For 7 crystals that contain titanium, the table gives the formation energy and mean nearest-neighbour distance as optB88-vdW calculations in CP2K 2026.2 yield them. Unlike the other columns, the mean atomic mass needs no calculation, since the formula fixes it.

\begin{tabular}{lrrrr}
\hline
crystal & structure & mean atomic mass (u) & formation energy (eV/atom) & mean nearest-neighbour distance (Å) \\
\hline
TiPtSiGe & Pm & 85.92 & -0.4751 & 2.5580 \\
TiMo3Se8 & P-6m2 & 80.62 & -0.7370 & 2.5720 \\
TiZn & CsCl type & 56.62 & -0.1920 & 2.7247 \\
Ti2TaNbN4 & Pmm2 & 53.20 & -1.6451 & 2.1665 \\
ZrTiSi2 & Pmmn & 48.82 & -0.4911 & 2.6299 \\
Ti3V2Si3 & P6\_3/mcm & 41.22 & -0.6599 & 2.5344 \\
Ti2VCN2 & I4/mmm & 31.12 & -1.5260 & 2.0860 \\
\hline
\end{tabular}

A higher formation energy usually goes with a larger mean nearest-neighbour distance, although the trend is not strict. Compare TiPtSiGe with TiMo3Se8: the formation energy of TiPtSiGe, −0.4751 eV/atom, exceeds that of TiMo3Se8, −0.7370 eV/atom, yet the mean nearest-neighbour distance of TiPtSiGe, 2.5580 Å, is smaller than the 2.5720 Å of TiMo3Se8. Of all entries, TiZn shows the largest mean nearest-neighbour distance (2.7247 Å), while Ti2VCN2 shows the smallest (2.0860 Å).